Calculated formation energy, density and Young's modulus of crystals that contain scandium

The following table gathers 7 crystals that contain scandium, together with their formation energy, density and Young's modulus as calculated at the LDA level in VASP 6.6.1. The mean atomic mass in the table is not a result of the calculations, since it follows directly from the chemical formula.

```
crystal     structure  formation energy (eV/atom)  density (g/cm³)  Young's modulus (GPa)  mean atomic mass (u)
ScAl3N4         Pm-3m                     -1.6487              4.2                    485                 22.74
YSc2AlN4         Pmmm                     -1.9522              4.9                    359                 32.73
YSc2GaN4       P4/mmm                     -1.6692              5.5                    330                 38.07
Sc3InN4         Pm-3m                     -1.6918              5.6                    361                 38.21
YScN2            Pmmn                     -2.1523              5.4                    351                 40.47
ScInCu2O4        C2/m                     -2.0141              5.7                    111                 43.86
Sc2ZnSe2S2       Cmm2                     -1.2811              3.7                     26                 53.91
```

If you plot the mean atomic mass against the Young's modulus, most points follow a falling trend, so a higher Young's modulus usually means a lower mean atomic mass. You can see an exception in Sc3InN4 and YSc2AlN4: Sc3InN4 has the higher Young's modulus of the two, 361 GPa compared with 359 GPa, and still its mean atomic mass (38.21 u) is higher than that of YSc2AlN4 (32.73 u). The Young's modulus is highest for ScAl3N4, at 485 GPa, and lowest for Sc2ZnSe2S2, at 26 GPa.